**Crystals of space group R3c that contain oxygen, calculated volume per atom and density**

The volume per atom and density of 6 crystals of space group R3c that contain oxygen were calculated with SevenNet-l3i5 in SevenNet 0.13.0 and are listed below. The column of mean atomic mass is derived from the formula alone.

```
crystal  mean atomic mass (u)  volume per atom (Å³)  density (g/cm³)
SnPbO3                     75                14.183             8.76
LiBiO3                     53                12.256             7.15
CdSnO3                     56                12.999             7.13
ZnSnO3                     46                11.747             6.56
ZnGeO3                     37                 9.959             6.20
ZnSiO3                     28                 8.728             5.38
```

- Volume per atom and density mostly rise together: a larger volume per atom usually means a higher density.
- An exception: the volume per atom of CdSnO3 is larger than that of LiBiO3 (12.999 Å³ against 12.256 Å³), but its density is lower (7.13 g/cm³ against 7.15 g/cm³).
- Density equals mean atomic mass over volume per atom. The factor 1.6605 converts u/Å³ to g/cm³.
- Of the crystals, 3 contain zinc. Their mean density is 6.05 g/cm³, against 7.68 g/cm³ for the others.
- In the series ZnSiO3 5.38 g/cm³, ZnGeO3 6.20 g/cm³, ZnSnO3 6.56 g/cm³, one element moves down its group, and the density rises at each step.